Crystals of space group Fm-3m and their maximum zone-centre phonon frequency without LO shift and mean nearest-neighbour distance

Below you'll find 17 crystals of space group Fm-3m with their maximum zone-centre phonon frequency without LO shift and mean nearest-neighbour distance. These are calculated values. The method was PBE, run in VASP.

```json
[
  {"crystal": "FeSn2H6", "max. phonon at Γ, no LO shift (cm⁻¹)": 1540.22, "mean nearest-neighbour distance (Å)": 1.83},
  {"crystal": "ZrNiF6", "max. phonon at Γ, no LO shift (cm⁻¹)": 640.64, "mean nearest-neighbour distance (Å)": 2.01},
  {"crystal": "Mg2HfTiO6", "max. phonon at Γ, no LO shift (cm⁻¹)": 916.92, "mean nearest-neighbour distance (Å)": 2.11},
  {"crystal": "Ba2NiMoO6", "max. phonon at Γ, no LO shift (cm⁻¹)": 722.54, "mean nearest-neighbour distance (Å)": 2.14},
  {"crystal": "Ba2CoMoO6", "max. phonon at Γ, no LO shift (cm⁻¹)": 697.77, "mean nearest-neighbour distance (Å)": 2.15},
  {"crystal": "HgPb2TeO6", "max. phonon at Γ, no LO shift (cm⁻¹)": 688.33, "mean nearest-neighbour distance (Å)": 2.19},
  {"crystal": "SrPb2TeO6", "max. phonon at Γ, no LO shift (cm⁻¹)": 747.94, "mean nearest-neighbour distance (Å)": 2.20},
  {"crystal": "Ca2ZrHfO6", "max. phonon at Γ, no LO shift (cm⁻¹)": 872.54, "mean nearest-neighbour distance (Å)": 2.22},
  {"crystal": "Cs2NaFeF6", "max. phonon at Γ, no LO shift (cm⁻¹)": 452.57, "mean nearest-neighbour distance (Å)": 2.27},
  {"crystal": "Rb2KScH6", "max. phonon at Γ, no LO shift (cm⁻¹)": 1395.30, "mean nearest-neighbour distance (Å)": 2.31},
  {"crystal": "Cs2RbInF6", "max. phonon at Γ, no LO shift (cm⁻¹)": 469.35, "mean nearest-neighbour distance (Å)": 2.43},
  {"crystal": "Cs2PdCl6", "max. phonon at Γ, no LO shift (cm⁻¹)": 316.83, "mean nearest-neighbour distance (Å)": 2.66},
  {"crystal": "Fe3Pb", "max. phonon at Γ, no LO shift (cm⁻¹)": 212.80, "mean nearest-neighbour distance (Å)": 2.66},
  {"crystal": "K2SnCl6", "max. phonon at Γ, no LO shift (cm⁻¹)": 292.39, "mean nearest-neighbour distance (Å)": 2.72},
  {"crystal": "Cs2CdHgCl6", "max. phonon at Γ, no LO shift (cm⁻¹)": 256.47, "mean nearest-neighbour distance (Å)": 2.89},
  {"crystal": "AuSn3", "max. phonon at Γ, no LO shift (cm⁻¹)": 87.91, "mean nearest-neighbour distance (Å)": 3.19},
  {"crystal": "Sr3Hg", "max. phonon at Γ, no LO shift (cm⁻¹)": 109.97, "mean nearest-neighbour distance (Å)": 3.75}
]
```

The mean nearest-neighbour distance ranges from 1.83 Å for FeSn2H6 to 3.75 Å for Sr3Hg. Maximum zone-centre phonon frequency without LO shift and mean nearest-neighbour distance mostly move in opposite directions. Where the maximum zone-centre phonon frequency without LO shift is higher, the mean nearest-neighbour distance is usually smaller. Against this, Rb2KScH6 has a higher maximum zone-centre phonon frequency without LO shift than ZrNiF6 (1395.30 cm⁻¹ against 640.64 cm⁻¹). Its mean nearest-neighbour distance, 2.31 Å, is larger than that of ZrNiF6, 2.01 Å.